I ran r2SCAN+D3(BJ) calculations in VASP on 10 crystals that contain aluminium to get their formation energy and effective hole mass. The table gives the results. The mean atomic mass is determined by the formula and is not a computed result.

\begin{tabular}{lrrrr}
\hline
crystal & structure & mean atomic mass (u) & formation energy (eV/atom) & hole mass (mₑ) \\
\hline
Al8Se5S3 & Cm & 44.18 & -0.8972 & 0.6 \\
Al4Se3S & P3m1 & 47.11 & -0.8649 & 0.5 \\
Al3InSe4 & Cm & 63.96 & -0.7729 & 0.4 \\
Al5Ga2InTe3Se5 & Pm & 72.93 & -0.6100 & 0.4 \\
GaAlP2 & Cm & 39.66 & -0.6116 & 0.4 \\
Al4AsP3 & R3m & 34.47 & -0.6900 & 0.4 \\
Al7GaTe3Se3S2 & Pm & 58.90 & -0.6767 & 0.3 \\
Al4In3As3P4 & R3m & 57.22 & -0.4975 & 0.3 \\
GaAlAs2 & Cm & 61.64 & -0.5108 & 0.2 \\
Al4GaSb2As3 & I-4m2 & 64.59 & -0.4122 & 0.2 \\
\hline
\end{tabular}

As a rule, a higher formation energy goes with a smaller effective hole mass in this table. An exception I find is Al5Ga2InTe3Se5, whose formation energy (−0.6100 eV/atom) is higher than that of Al7GaTe3Se3S2 (−0.6767 eV/atom) while its effective hole mass (0.4 mₑ) is larger than that of Al7GaTe3Se3S2 (0.3 mₑ). Mean formation energy: −0.8129 eV/atom over the 3 crystals that contain sulfur, −0.5864 eV/atom over the rest. Of all entries, Al4GaSb2As3 comes out with the highest formation energy (−0.4122 eV/atom), while Al8Se5S3 has the lowest (−0.8972 eV/atom).